### Mean nearest-neighbour distance, density of states near the Fermi level and density for a set of crystals that contain nickel

This section collects mean nearest-neighbour distance, density of states near the Fermi level and density for 13 crystals that contain nickel. The values are results of r2SCAN+rVV10 calculations carried out with the unnamed plane-wave code. The mean atomic mass listed in the table is not a calculated result. It follows directly from the chemical formula.

<table>
<tr><th>crystal</th><th>mean nearest-neighbour distance (Å)</th><th>DOS within 0.2 eV of the Fermi level (states/eV per atom)</th><th>mean atomic mass (u)</th><th>density (g/cm³)</th></tr>
<tr><td>Mn6NiPtN2 (P4/mmm)</td><td>1.995</td><td>1.18</td><td>61.1</td><td>10.05</td></tr>
<tr><td>Al3NiRu2 (P4/mmm)</td><td>2.538</td><td>0.53</td><td>57.0</td><td>7.43</td></tr>
<tr><td>SrNiGe3 (I4mm)</td><td>2.535</td><td>0.32</td><td>72.8</td><td>6.45</td></tr>
<tr><td>Ni3PtSi3Ge (Pm)</td><td>2.313</td><td>0.30</td><td>66.0</td><td>8.44</td></tr>
<tr><td>NiPtSiGe (P2_1/m)</td><td>2.361</td><td>0.34</td><td>88.6</td><td>10.42</td></tr>
<tr><td>NiO2 (I4_1/amd)</td><td>1.822</td><td>0.53</td><td>30.2</td><td>5.20</td></tr>
<tr><td>Ni4SiGe3 (Cm)</td><td>2.374</td><td>0.34</td><td>60.1</td><td>7.78</td></tr>
<tr><td>NiIrSi4 (R-3m)</td><td>2.358</td><td>0.18</td><td>60.5</td><td>7.13</td></tr>
<tr><td>NiMo (R-3m)</td><td>2.644</td><td>1.15</td><td>77.3</td><td>9.79</td></tr>
<tr><td>Ni3IrSi4 (Pm)</td><td>2.299</td><td>0.25</td><td>60.1</td><td>7.98</td></tr>
<tr><td>Al2NiRu (Heusler)</td><td>2.526</td><td>0.37</td><td>53.4</td><td>7.15</td></tr>
<tr><td>CoNiGe2 (Pmc2_1)</td><td>2.312</td><td>0.29</td><td>65.7</td><td>8.43</td></tr>
<tr><td>NiIrSn4 (P4/mmm)</td><td>2.698</td><td>0.28</td><td>121.0</td><td>9.81</td></tr>
</table>

The mean atomic mass and the density tend to rise together: a higher mean atomic mass usually comes with a higher density. Not every pair follows the rule. For SrNiGe3 the mean atomic mass is 72.8 u and for Ni3IrSi4 it is 60.1 u, yet the density of SrNiGe3 (6.45 g/cm³) is lower than that of Ni3IrSi4 (7.98 g/cm³). Since density equals mean atomic mass over volume per atom, SrNiGe3 can be less dense than Ni3IrSi4 despite its heavier atoms. This is the case here, because each atom of SrNiGe3 occupies 18.756 Å³ against 12.505 Å³ for Ni3IrSi4. Among the entries, 3 contain platinum. Their mean density is 9.64 g/cm³, compared with 7.71 g/cm³ for the rest.